Work function and maximum atomic spin moment of films that contain platinum

Listed here are 11 films that contain platinum and their work function and maximum atomic spin moment, each value calculated by the unnamed code with r2SCAN. Before these runs, each structure was relaxed with PBE.

| crystal | crystal structure | film | work function (eV) | max. spin moment of an atom (μB) |
|---|---|---|---|---|
| Fe2Ni9Pt(0001) | P-3m1 | 18.6 Å | 5.1 | 3.34 |
| MnPt3(111) | Cu3Au type | 4.5 Å | 5.1 | 4.27 |
| FeNi6Pt(111) | – | 8 Å, Fe at the surface | 5.1 | 3.34 |
| CoPt(110) | P4/mmm | 5.7 Å | 5.0 | 2.28 |
| Fe5Ni4Pt(110) | Pmmm | 8.4 Å | 4.9 | 3.25 |
| Ni3Pt(111) | Cu3Au type | 10.6 Å | 4.9 | 1.01 |
| Fe2CoPt(010) | Immm | 6.4 Å | 4.9 | 3.19 |
| Ni2PdPt(110) | Pmmm | 6.5 Å | 4.8 | 1.21 |
| Ni2Cu5Pt7(11-20) | – | 10 Å, Ni at the surface | 4.8 | 1.09 |
| CoNiPt(11-20) | P3m1 | 6.6 Å | 4.7 | 2.18 |
| Co2Cu5Pt7(11-20) | – | 10 Å, Co at the surface | 4.6 | 2.25 |

Crystals with a larger work function mostly have a larger maximum atomic spin moment, with some exceptions. Ni3Pt(111) and Co2Cu5Pt7(11-20) go against this: Ni3Pt(111) has the larger work function (4.9 eV against 4.6 eV) but the smaller maximum atomic spin moment (1.01 μB against 2.25 μB). The 4 crystals that contain iron have a mean maximum atomic spin moment of 3.28 μB, the rest 2.04 μB.